With r2SCAN in the unnamed code, the density and volume per atom were calculated for 8 crystals of space group R3m that contain carbon. The table collects the results. Of the listed quantities, only the mean atomic mass is not a calculated result, since the formula fixes it.

| crystal | density (g/cm³) | volume per atom (Å³) | mean atomic mass (u) |
|---|---|---|---|
| HfTiC | 9.0 | 14.7 | 79.46 |
| HfTiWC2 | 11.5 | 12.5 | 86.84 |
| TaNb3C3 | 9.5 | 12.4 | 70.81 |
| V2AlC | 4.9 | 11.8 | 35.22 |
| Ta2Mo2C3 | 11.9 | 11.8 | 84.26 |
| NbSi6C7 | 3.8 | 10.9 | 24.68 |
| HfAlCN | 8.9 | 10.7 | 57.87 |
| Si4GeC5 | 3.8 | 10.6 | 24.50 |

- As a tendency, mean atomic mass and volume per atom rise together. Entries with a higher mean atomic mass generally show a larger volume per atom.
- One exception is Ta2Mo2C3: its mean atomic mass is higher than that of TaNb3C3 (84.26 u against 70.81 u), yet its volume per atom is smaller, at 11.8 Å³ against 12.4 Å³.
- The 3 crystals that contain hafnium have a mean volume per atom of 12.6 Å³. For the others, the mean is 11.5 Å³.